# Calculated Poisson's ratio, elastic constant C13, formation energy and elastic constant C33 of crystals that contain carbon

The table below gives the Poisson's ratio, elastic constant C13, formation energy and elastic constant C33 of 8 crystals that contain carbon. All values were calculated with PET-OMat-S in UPET 0.3.1.

| crystal | structure | Poisson's ratio | C13 (GPa) | formation energy (eV/atom) | C33 (GPa) |
|---|---|---|---|---|---|
| ZrHfCN | P4/mmm | 0.22 | 103.82 | −1.43 | 512.2 |
| Hf2TiCN2 | P3m1 | 0.22 | 140.00 | −1.54 | 434.4 |
| TaNb2CN2 | P3m1 | 0.24 | 155.58 | −0.89 | 715.9 |
| Hf2ZnC | P6_3/mmc | 0.26 | 59.46 | −0.61 | 189.3 |
| TaNb2C3 | P-3m1 | 0.26 | 207.27 | −0.56 | 468.7 |
| GePb4C3 | P-4m2 | 0.30 | 49.79 | 1.20 | 86.4 |
| Ta6VSiC4 | P-6m2 | 0.33 | 162.88 | −0.49 | 386.8 |
| ZrMoSiC | R3m | 0.41 | 135.77 | −0.38 | 234.9 |

There is a tendency for the Poisson's ratio to be higher when the formation energy is higher. Compare GePb4C3 with Ta6VSiC4. The formation energy of GePb4C3 is higher (1.20 eV/atom against −0.49 eV/atom), while its Poisson's ratio is lower (0.30 against 0.33), contrary to the tendency. No crystal in the table exceeds the formation energy of GePb4C3, which is 1.20 eV/atom, and none falls below that of Hf2TiCN2, which is −1.54 eV/atom.